### Results for crystals with the Heusler structure: lattice parameter a and density of states near the Fermi level

Below, the lattice parameter a and density of states near the Fermi level are listed for 11 crystals with the Heusler structure. These values were obtained from calculations with LDA in ABINIT.

```
crystal   a (Å)  DOS within 0.2 eV of the Fermi level (states/eV per atom)
VCdFe2   5.8199                                                      0.854
ZrGaNi2  5.9733                                                      0.773
ZrAlNi2  5.9979                                                      0.782
ZrInNi2  6.1676                                                      0.780
ScAlPd2  6.2406                                                      0.461
ZrAlPd2  6.3316                                                      0.675
HfZnAu2  6.4169                                                      0.394
HfAlAu2  6.4695                                                      0.305
HfGaAu2  6.4738                                                      0.340
MgInAg2  6.5547                                                      0.197
HfInAu2  6.6171                                                      0.305
```

The lattice parameter a and the density of states near the Fermi level broadly run in opposite directions: the crystals with a larger lattice parameter a mostly have a lower density of states near the Fermi level. Against this tendency, ZrAlNi2 has a larger lattice parameter a than ZrGaNi2 (5.9979 Å against 5.9733 Å) and still a higher density of states near the Fermi level (0.782 states/eV per atom against 0.773 states/eV per atom). The 4 crystals that contain zirconium have a mean density of states near the Fermi level of 0.753 states/eV per atom, and the others one of 0.408 states/eV per atom.